Using SIESTA 5.4.2 with optB88-vdW, ionisation energy, electron affinity and minimum direct gap were calculated for 9 films that contain nitrogen. The table gives the results. Structures used here were first relaxed at the PBE level.

| crystal | crystal structure | film | ionisation energy (eV) | electron affinity (eV) | minimum direct gap (eV) |
|---|---|---|---|---|---|
| Ca3BN3(110) | P4/mmm | 7.6 Å | 2.78 | 1.785 | 1.0 |
| Y2ScInN4(010) | Cm | 8.4 Å | 3.34 | 2.508 | 0.8 |
| MgSiN2(010) | Pna2_1 | 13.0 Å | 5.58 | 2.519 | 3.3 |
| MgHfN2(110) | I-42d | 6.9 Å | 3.77 | 2.579 | 1.2 |
| Si2CN4(100) | Aea2 | 8.3 Å | 6.66 | 3.093 | 3.7 |
| Sc3InN4(010) | C2/m | 8.1 Å | 3.74 | 3.342 | 0.4 |
| GaN(10-10) | wurtzite | 8.4 Å | 5.80 | 4.326 | 1.6 |
| ZnSiN2(11-20) | R3m | 6.1 Å | 5.84 | 4.357 | 1.5 |
| InN(10-10) | wurtzite | 15.5 Å | 5.28 | 5.063 | 0.2 |

Between InN(10-10) (0.2 eV) and Si2CN4(100) (3.7 eV) lies the whole spread of minimum direct gap in this table. The minimum direct gap mostly follows the ionisation energy: the higher the one, the larger the other, with some exceptions. Compare InN(10-10) with Ca3BN3(110). The ionisation energy of InN(10-10) is 5.28 eV, that of Ca3BN3(110) 2.78 eV, and yet the minimum direct gap of InN(10-10) (0.2 eV) is smaller than that of Ca3BN3(110) (1.0 eV). Mean minimum direct gap: 2.8 eV for the 3 crystals that contain silicon, 0.9 eV for all others.